**Lattice parameters a for a set of crystals of space group R3c that contain oxygen**

We calculated the lattice parameters a for 10 crystals of space group R3c that contain oxygen using rigid-ion Morse in LAMMPS, and the results are gathered in the table. Keep in mind that the mean atomic mass is simply worked out from the formula and is not an output of the calculations.

| crystal | mean atomic mass (u) | a (Å) |
|---|---|---|
| ZnSnO3 | 46.42 | 5.19 |
| ZrMnO3 | 38.83 | 5.43 |
| MgSnO3 | 38.20 | 5.23 |
| ZnGeO3 | 37.20 | 4.97 |
| MgZrO3 | 32.71 | 5.30 |
| TiZnO3 | 32.25 | 5.06 |
| CrFeO3 | 31.17 | 4.98 |
| TiNiO3 | 30.91 | 5.08 |
| TiMnO3 | 30.16 | 5.26 |
| MgTiO3 | 24.03 | 5.11 |

In this table the mean atomic mass and the lattice parameter a show no clear relation to each other.